### Change in volume per atom and density of states near the Fermi level for a set of point defects in crystals that contain iron

This table summarizes change in volume per atom and density of states near the Fermi level of 8 point defects in crystals that contain iron, as computed at the PBE level with VASP.

\begin{tabular}{lrrrr}
\hline
crystal & crystal structure & defect & change in volume (\%) & DOS within 0.4 eV of the Fermi level (states/eV per atom) \\
\hline
FePd3 & Cu3Au type & 12.5\% Mn & 0.2 & 0.971 \\
Fe3CoNi2 & P4/mmm & 16.7\% Ru, +1\% biaxial strain in the (001) plane & 1.3 & 1.184 \\
ZrFePdSi2 & I-4m2 & Na-doped, cell of 25 atoms & 1.1 & 0.604 \\
Fe5Ni4Pt & P2/m & 25\% Cu & 1.0 & 0.771 \\
Fe & bcc & 3.12\% Li & -0.2 & 0.953 \\
FeB4 & Pnnm & 12.5\% P & 15.6 & 0.377 \\
FeNiB & Amm2 & Cu-doped, cell of 24 atoms & 0.5 & 0.799 \\
Nb4FeSi & P4/mcc & Sn-doped, cell of 24 atoms & 2.9 & 1.012 \\
\hline
\end{tabular}

The largest change in volume per atom in the table belongs to FeB4 with 12.5% P (15.6 %), the smallest to Fe with 3.12% Li (−0.2 %). Within this table, density of states near the Fermi level gives little indication of change in volume per atom.